Computed defect formation energy and density of states near the Fermi level for point defects in crystals that contain selenium

For 13 point defects in crystals that contain selenium, the defect formation energy and density of states near the Fermi level were calculated with r2SCAN+D3(BJ) using VASP and are given below.

```
crystal,crystal structure,defect,defect formation energy (eV),DOS within 0.4 eV of the Fermi level (states/eV per atom)
NbSeS,Pm,"H interstitial, cell of 37 atoms",-0.6,0.518
TaMoSe2S2,P-6m2,"Se vacancy, cell of 23 atoms",3.2,0.408
HfTaTeSe3,Pm,"Te-on-Se antisite (site 4 of 6), cell of 24 atoms",0.9,0.401
ReMo3Se2S6,Cm,"Mo vacancy (site 2 of 3), cell of 23 atoms",5.8,0.370
TaWSeS3,P3m1,"Ta interstitial, cell of 25 atoms",-0.8,0.301
Hf4TeSe7,P3m1,"Hf vacancy (site 4 of 4), cell of 35 atoms",8.1,0.293
NbWSe4,P-6m2,"Se interstitial, cell of 55 atoms",2.2,0.261
TaSnSe4,P-3m1,"Se vacancy (next to 3 Ta), cell of 23 atoms",2.4,0.232
Sb8Se3,R-3m,"Sb vacancy (site 3 of 4), cell of 43 atoms",0.2,0.217
TiSe2,CdI2 type,"F interstitial, cell of 28 atoms",-1.3,0.201
Hf5Te3Se7,P3m1,"Hf vacancy (site 3 of 5), cell of 59 atoms",6.5,0.184
TiPt2SnSe8,P3m1,"Sn-on-Pt antisite (site 1 of 2), cell of 36 atoms",0.0,0.182
Hf2TeSeS2,P3m1,"Te interstitial, cell of 25 atoms",2.8,0.141
```

A plot of the density of states near the Fermi level against the defect formation energy would show no clear trend for this set.

The defects carry no charge, and the pure elements serve as the reservoir for exchanged atoms in the energies.